Using CP2K, I obtained the minimum direct gaps of 13 crystals that contain germanium at the PBE level. These calculated values are listed in the table. Before these calculations, I had relaxed all structures with LDA. Unlike the other columns, the mean atomic mass is not a result of the calculations but is fixed by the formula.

```
crystal     structure  minimum direct gap (eV)  mean atomic mass (u)
Si7GeC8          P3m1                      3.1                    23
HfGe5N8           I-4                      1.7                    47
HfTiSiGeO8      I-4m2                      3.2                    38
ZrGeO4           P2_1                      3.4                    38
GeO2           P3_121                      3.7                    35
SiGe4            C2/m                      0.8                    64
Mg2ZrGeO6          R3                      4.3                    31
SiGe2SnO8        Cmm2                      2.1                    35
Mg2HfGeO6          R3                      4.3                    40
HfSiGeSnO8      I-4m2                      2.6                    44
Ru4Si3Ge           R3                      0.3                    70
Ge5SnN8           I-4                      1.7                    42
HfSiGe2O8        Cmm2                      2.6                    40
```

Splitting the table, the 8 crystals that contain oxygen average 3.3 eV in minimum direct gap, while the others average 1.5 eV. The mean atomic mass and the minimum direct gap broadly run against each other in this table. A higher mean atomic mass usually comes with a smaller minimum direct gap. The trend breaks down for Mg2HfGeO6 relative to Si7GeC8. Its mean atomic mass is higher, at 40 u against 23 u, but its minimum direct gap is larger, at 4.3 eV against 3.1 eV. Whether all of these crystals can be prepared is not addressed by calculations of this type, and several of them have so far been proposed only on paper.